## Table of substitution energy and distance to the site's neighbours for vanadium-doped crystals

Here are substitution energy and distance to the site's neighbours for 8 vanadium-doped crystals. The calculations used PET-OMAD-S and were carried out in UPET 0.3.1.

| crystal | crystal structure | defect | substitution energy (eV) | mean distance to neighbours (Å) |
|---|---|---|---|---|
| WSe2 | – | V-doped, sheet, cell of 36 atoms | -0.693 | 2.4701 |
| ReMoO6 | P4mm | V-doped, cell of 32 atoms | -0.283 | 1.8791 |
| TiMoC2 | R-3m | V-doped, cell of 28 atoms | -0.961 | 2.1114 |
| W3MoO12 | Pmm2 | V-doped, cell of 32 atoms | 1.376 | 1.8214 |
| MoN | P6_3/mmc | V-doped, cell of 32 atoms | -1.869 | 2.0816 |
| TiTaAl6 | P4/mmm | V-doped, +1% biaxial strain in the (001) plane, cell of 32 atoms | 0.701 | 2.8019 |
| HfTiCN | I-4m2 | V-doped, cell of 32 atoms | 1.553 | 2.2050 |
| WN | P6_3mc | V-doped, cell of 32 atoms | -1.932 | 2.1414 |

The distance to the site's neighbours ranges from 1.8214 Å for V-doped W3MoO12 to 2.8019 Å for V-doped TiTaAl6. In this table, distance to the site's neighbours and substitution energy show no clear relation. The mean distance to the site's neighbours is 1.9734 Å for the 4 crystals that contain molybdenum. For the remaining crystals it is 2.4046 Å. Each defect energy assumes exchange of atoms with the pure elements. No charged defects are considered.